For 18 crystals that contain zinc, density and volume per atom were calculated with LDA, using VASP 6.6.1. The results are collected below. Mean atomic mass follows from the formula alone and is not a result of the calculations.

```
crystal             density (g/cm³)  volume per atom (Å³)  mean atomic mass (u)
Li3Zn (Cu3Au type)              2.4                  15.0                    22
CaZn (rock salt)                3.3                  26.2                    53
ZnCd3S4 (P-43m)                 4.9                  22.6                    66
TiZnO3 (R-3)                    5.4                   9.9                    32
ZnGaAs2 (I-42d)                 5.5                  21.6                    71
ZnO (P4_2/mnm)                  5.7                  11.9                    41
Ti3Zn (Cu3Au type)              5.8                  14.9                    52
CaZn3 (Fm-3m)                   5.9                  16.7                    59
ZnO (Cmmm)                      6.0                  11.2                    41
LiZn3 (Fm-3m)                   6.4                  13.2                    51
Zn3N2 (Ia-3)                    6.7                  11.0                    45
CeZn (CsCl type)                7.9                  21.6                   103
MnZn3 (Cu3Au type)              8.5                  12.3                    63
Zn3Ag (P-6m2)                   8.9                  14.2                    76
ZnAg (Cmmm)                     9.7                  14.8                    87
ZnAu (CsCl type)               14.6                  14.9                   131
ZnRe (P4/mmm)                  15.2                  13.7                   126
ZnRe2 (fluorite)               15.8                  15.4                   146
```

For most crystals, the higher the mean atomic mass, the higher the density. The trend does not always hold. ZnCd3S4 has a higher mean atomic mass than ZnO (Cmmm) (66 u against 41 u), yet its density is lower: 4.9 g/cm³ compared with 6.0 g/cm³.

The lower density of ZnCd3S4 comes from the room its atoms take up. Each occupies 22.6 Å³ on average, against 11.2 Å³ in ZnO (Cmmm). This more than offsets the heavier atoms of ZnCd3S4, because density is mean atomic mass over volume per atom. The density ranges from 2.4 g/cm³ for Li3Zn to 15.8 g/cm³ for ZnRe2.

As LDA usually gives volumes a little below measured values, the densities are expected to be slightly too high.